# Table of shear modulus, mean nearest-neighbour distance and longitudinal speed of sound: crystals of three elements

The table below lists the shear modulus, mean nearest-neighbour distance and longitudinal speed of sound of 20 crystals of three elements, as calculated with PET-OMat-S in UPET 0.3.1.

| crystal | structure | shear modulus (GPa) | mean nearest-neighbour distance (Å) | longitudinal speed of sound (km/s) |
|---|---|---|---|---|
| Ag3BiS3 | R3c | 7 | 2.46 | 2.3 |
| HgPbTe2 | P4/mmm | 15 | 3.19 | 2.7 |
| Zr2NiAg | P4/mmm | 22 | 2.83 | 4.2 |
| Zn2TeSe | I-42d | 24 | 2.54 | 3.9 |
| LuY2Cd3 | P-3m1 | 27 | 3.20 | 3.5 |
| InCuPd2 | P3m1 | 29 | 2.69 | 3.9 |
| Si3Sn4C | Pmm2 | 32 | 2.44 | 4.7 |
| Al2NiAg | P-6m2 | 40 | 2.55 | 4.9 |
| TiGaAu | half-Heusler | 50 | 2.64 | 4.5 |
| Ti2GaFe3 | P6_3/mmc | 69 | 2.51 | 6.0 |
| Mn5Ni4Pt3 | Pm | 73 | 2.59 | 4.4 |
| Al2PtIr | P4/mmm | 75 | 2.64 | 4.8 |
| FeNi3O4 | Pm-3m | 75 | 2.14 | 6.7 |
| Hf5NbB4 | P4/m | 88 | 2.28 | 4.9 |
| MgGeO3 | R-3 | 91 | 1.92 | 7.7 |
| Si2Ge5C5 | Pm | 100 | 1.90 | 7.4 |
| Al5GaN6 | P-6m2 | 109 | 1.91 | 9.2 |
| SiCN2 | Pmn2_1 | 162 | 1.55 | 12.1 |
| Nb3CN2 | P-6m2 | 185 | 2.25 | 8.3 |
| MnFeB8 | C2/m | 217 | 1.77 | 11.1 |

As a rule, though not always, the crystals whose mean nearest-neighbour distance is larger are those whose longitudinal speed of sound is lower. The tendency has exceptions. One is TiGaAu, which has a larger mean nearest-neighbour distance than Ag3BiS3 (2.64 Å against 2.46 Å) but a longitudinal speed of sound of 4.5 km/s, higher than the 2.3 km/s of Ag3BiS3. Of all the crystals listed, LuY2Cd3 has the largest mean nearest-neighbour distance (3.20 Å) and SiCN2 the smallest (1.55 Å).